**Density and volume per atom of crystals that contain aluminium, calculated**

This memo covers 10 crystals that contain aluminium. For each, density and volume per atom were calculated with PET-OMat-S, using UPET.

| crystal | structure | density (g/cm³) | volume per atom (Å³) |
|---|---|---|---|
| Al4Sb3N | Cmmm | 5.2 | 19.42 |
| AlBiO3 | R3c | 8.3 | 11.39 |
| Li2AlGa2As | P3m1 | 3.9 | 18.30 |
| Sc2AlInN4 | Pmmm | 5.3 | 11.20 |
| La2AlRuO6 | P4/mmm | 7.0 | 11.83 |
| Al2InN3 | Immm | 5.8 | 10.05 |
| NdAl3NiPd | P6_3/mmc | 6.2 | 17.52 |
| LaCeAl2Sn2 | P-6m2 | 6.0 | 26.19 |
| ScAl3N4 | P3m1 | 3.3 | 11.59 |
| Al7NiPt2Ru4 | P4mm | 9.1 | 13.63 |

The volume per atom does not follow the density in any clear way in this set. To get density, divide the mean atomic mass (in u) by the volume per atom (in Å³). Then multiply by 1.6605 for g/cm³. For crystals that contain nitrogen (4 of them), the average density is 4.9 g/cm³. For the others it is 6.8 g/cm³. The density ranges from 3.3 g/cm³ for ScAl3N4 to 9.1 g/cm³ for Al7NiPt2Ru4.

The calculations say nothing about whether all these crystals can be made. Some exist only on paper.